### Summary of net spin moment per atom and band gap in crystals that contain fluorine

PBE calculations in CP2K give the net spin moment per atom and band gap shown below for 13 crystals that contain fluorine. All crystal structures had been relaxed with PBEsol before these calculations. Only the mean atomic mass is not a calculated quantity, as it is set by the formula.

| crystal | structure | net moment per atom (μB) | band gap (eV) | mean atomic mass (u) |
|---|---|---|---|---|
| CsCrF3 | C2/m | 0.80 | 0.906 | 48.38 |
| Rb3CoF6 | I4/mmm | 0.40 | 0.000 | 42.93 |
| Rb3MnF6 | I4/mmm | 0.40 | 1.173 | 42.53 |
| Rb3TiF6 | I4/mmm | 0.10 | 0.000 | 41.83 |
| CdCoF4 | Cmmm | 0.50 | 0.745 | 41.22 |
| TiInF4 | P-43m | 0.17 | 0.000 | 39.78 |
| CoF2 | rutile | 0.00 | 0.714 | 32.31 |
| Cr2NClF2 | Pmmm | 0.78 | 0.000 | 31.91 |
| Mn3ZnF8 | P-42m | 0.42 | 2.150 | 31.85 |
| MnF2 | rutile | 0.00 | 2.335 | 30.98 |
| CaCuF4 | I4/mcm | 0.17 | 2.650 | 29.94 |
| ZnCrF6 | R-3 | 0.25 | 0.181 | 28.92 |
| MgCoF4 | Cmmm | 0.50 | 0.771 | 26.54 |

Although Rb3TiF6 and CdCoF4 nearly match in mean atomic mass (41.83 u against 41.22 u), their net spin moments per atom are clearly apart, 0.10 μB against 0.50 μB. Across these crystals, the mean atomic mass says little about the net spin moment per atom. Mean net spin moment per atom: 0.61 μB for the 3 crystals that contain chromium, 0.27 μB for the others.